We ran PET-OMat-S calculations in UPET 0.3.1 on 10 crystals of space group R-3m that contain oxygen, and the table shows the resulting density and volume per atom. While the other values are calculated, the mean atomic mass is read off from the composition given by the formula.

<table>
<tr><th>crystal</th><th>mean atomic mass (u)</th><th>density (g/cm³)</th><th>volume per atom (Å³)</th></tr>
<tr><td>CaHgO2</td><td>68.17</td><td>6.3</td><td>18.011</td></tr>
<tr><td>LaSb5O12</td><td>52.21</td><td>5.9</td><td>14.649</td></tr>
<tr><td>Li2Cr3TeO8</td><td>30.39</td><td>4.4</td><td>11.379</td></tr>
<tr><td>ZrHfO4</td><td>55.62</td><td>8.4</td><td>11.019</td></tr>
<tr><td>NaTiO2</td><td>25.71</td><td>3.9</td><td>10.907</td></tr>
<tr><td>Li2Cr3SeO8</td><td>26.92</td><td>4.1</td><td>10.823</td></tr>
<tr><td>In4SiGe3O14</td><td>42.24</td><td>6.6</td><td>10.690</td></tr>
<tr><td>Li2Cr3SO8</td><td>23.57</td><td>3.8</td><td>10.380</td></tr>
<tr><td>LiMnO2</td><td>23.47</td><td>4.1</td><td>9.482</td></tr>
<tr><td>Li4MnCo3O8</td><td>24.22</td><td>4.8</td><td>8.403</td></tr>
</table>

As a rule of thumb for this table, a higher mean atomic mass goes along with a higher density, though not in every case. The tendency does not hold for Li2Cr3SeO8 and Li4MnCo3O8. Although the mean atomic mass of Li2Cr3SeO8 is higher (26.92 u against 24.22 u), its density is lower than that of Li4MnCo3O8 (4.1 g/cm³ against 4.8 g/cm³). Because density is the mean atomic mass over the volume per atom, the roomier packing of Li2Cr3SeO8 (10.823 Å³ per atom, against 8.403 Å³ for Li4MnCo3O8) accounts for its lower density, even though its atoms are heavier. Averaged over the 5 crystals that contain lithium, the density is 4.2 g/cm³, compared with 6.2 g/cm³ for the rest. The series Li2Cr3SO8 3.8 g/cm³, Li2Cr3SeO8 4.1 g/cm³, Li2Cr3TeO8 4.4 g/cm³ replaces one element by the next heavier one in its group, and the density increases each time. The density ranges from 3.8 g/cm³ for Li2Cr3SO8 up to 8.4 g/cm³ for ZrHfO4. It should be kept in mind that some of these crystals exist only on paper, and calculations like these cannot show whether they can be made.